Point defects in crystals that contain cadmium: distance to the site's neighbours and change in volume per atom

The table lists distance to the site's neighbours and change in volume per atom for 16 point defects in crystals that contain cadmium. All values were calculated with SevenNet-l3i5 in SevenNet.

| crystal | crystal structure | defect | mean distance to neighbours (Å) | change in volume (%) |
|---|---|---|---|---|
| MgZn4CdO6 | Pmm2 | Ga-doped, cell of 24 atoms | 1.9005 | 0.2 |
| ZnCdO2 | P3m1 | Cu-doped, −0.75% biaxial strain in the (0001) plane, cell of 36 atoms | 2.0213 | -0.2 |
| ZnCd3O4 | P-43m | Li-doped, cell of 32 atoms | 2.0667 | -0.3 |
| Cd2GeSnO6 | R3 | In-doped, cell of 40 atoms | 2.1563 | 4.1 |
| CdCu2SiS4 | Pmn2_1 | Ga-doped, cell of 32 atoms | 2.2967 | 1.3 |
| CdZnS2 | P3m1 | Mn-doped, cell of 32 atoms | 2.4386 | 0.4 |
| CdSnAs2 | I-42d | Ge-doped, cell of 32 atoms | 2.5187 | -1.3 |
| Cd2SeS | R3m | 12.5% P | 2.5409 | -0.2 |
| Cd5TeSe2S2 | I-4m2 | 10% Ga | 2.5843 | -1.7 |
| CdSe | Cmc2_1 | 12.5% As, −0.8% biaxial strain in the (11-20) plane | 2.6037 | 0.3 |
| Cd3HgTe4 | R3m | As-doped, cell of 32 atoms | 2.6383 | -1.2 |
| Mg2Cd2Te3Se | C2 | Ga-doped, cell of 32 atoms | 2.6688 | -0.9 |
| ZnCdAs4 | F222 | Te-doped, cell of 24 atoms | 2.8110 | 1.2 |
| ZnCd2TeSe2 | P3m1 | 12.5% Bi | 2.8601 | 2.7 |
| Cd4TeS3 | Amm2 | 8.33% I | 3.0079 | 2.4 |
| CaLaCd2 | Heusler | 12.5% Sc | 3.2497 | -1.0 |

Compare distance to the site's neighbours with change in volume per atom. No clear pattern emerges in this table. The largest change in volume per atom belongs to In-doped Cd2GeSnO6 (4.1 %). The smallest change in volume per atom belongs to Cd5TeSe2S2 with 10% Ga (-1.7 %).